Listed below are 9 crystals of space group Pmc2_1 that contain germanium with their lattice parameter c and Young's modulus. All values were calculated with SevenNet-l3i5 in SevenNet 0.13.0.

\begin{tabular}{lrr}
\hline
crystal & c (Å) & Young's modulus (GPa) \\
\hline
CoNiSiGe & 5.292 & 121.06 \\
ScTaSiGe & 6.958 & 140.71 \\
Ni2SiGe & 5.242 & 134.81 \\
CoPtGe2 & 5.463 & 104.18 \\
Pt4SiGe & 6.410 & 45.70 \\
PdPtSiGe & 5.688 & 86.56 \\
ScNbSiGe & 7.020 & 153.19 \\
Pd4SiGe & 6.308 & 69.30 \\
PdPtGe2 & 5.824 & 69.60 \\
\hline
\end{tabular}

No clear relation between the lattice parameter c and the Young's modulus can be seen in this table. The lattice parameter c ranges from 5.242 Å for Ni2SiGe to 7.020 Å for ScNbSiGe.

Some of the crystals here exist only on paper, and calculations of this kind cannot show whether all of them can be made.